## Results for point defects in crystals that contain chlorine: maximum atomic spin moment, maximum shift of a host atom and gap between filled and empty levels

This section turns to 13 point defects in crystals that contain chlorine, whose maximum atomic spin moment, maximum shift of a host atom and gap between filled and empty levels were computed with PBEsol as implemented in VASP and are listed in the table that follows.

| crystal | crystal structure | defect | max. spin moment of an atom (μB) | max. shift of a host atom (Å) | gap between filled and empty levels (eV) |
|---|---|---|---|---|---|
| K5ICl4 | R-3m | Cl vacancy (site 2 of 2), cell of 29 atoms | 0.010 | 0.05 | 0.101 |
| CdCl2 | – | Cd vacancy, sheet, cell of 35 atoms | 0.147 | 0.16 | 0.000 |
| CsCdCl3 | cubic perovskite | Cs vacancy, cell of 39 atoms | 0.032 | 0.11 | 0.000 |
| NaCl | rock salt | Cl interstitial, cell of 33 atoms | 0.345 | 1.18 | 0.736 |
| Cs2NaAlCl6 | Fm-3m | H interstitial, cell of 31 atoms | 0.206 | 0.71 | 0.682 |
| BaSrCl4 | P4/mmm | Ba vacancy, cell of 23 atoms | 0.142 | 0.05 | 0.000 |
| CaCl2 | Pnnm | Cl vacancy, cell of 23 atoms | 0.051 | 0.14 | 0.679 |
| RbCl | rock salt | Cl vacancy, cell of 31 atoms | 0.011 | 0.03 | 0.154 |
| RbNiCl3 | P6_3/mmc | Ni vacancy, cell of 29 atoms | 1.299 | 0.28 | 0.018 |
| YClO | P4/nmm | Cl vacancy, cell of 23 atoms | 0.068 | 0.15 | 0.367 |
| AlCl3 | – | Al vacancy, sheet, cell of 31 atoms | 0.375 | 0.73 | 0.683 |
| LiCl | R-3m | Cl vacancy, +1% biaxial strain in the (111) plane, cell of 31 atoms | 0.009 | 0.02 | 1.013 |
| CsCl | CsCl type | Cl vacancy, cell of 31 atoms | 0.011 | 0.02 | 0.404 |

- Looking across the table, the maximum atomic spin moment is mostly larger where the maximum shift of a host atom is larger, even if this does not hold for every pair of crystals.
- The comparison between the Cl interstitial in NaCl and the Ni vacancy in RbNiCl3 does not fit this picture. The maximum shift of a host atom of the Cl interstitial in NaCl is 1.18 Å, larger than the 0.28 Å of the Ni vacancy in RbNiCl3, but the maximum atomic spin moment of the Cl interstitial in NaCl is smaller, at 0.345 μB compared with 1.299 μB.
- A further exception is found for the Cl vacancy in CaCl2 and the Ba vacancy in BaSrCl4. Of the two, the Cl vacancy in CaCl2 has the larger maximum shift of a host atom (0.14 Å against 0.05 Å), yet its maximum atomic spin moment of 0.051 μB is smaller than the 0.142 μB of the Ba vacancy in BaSrCl4.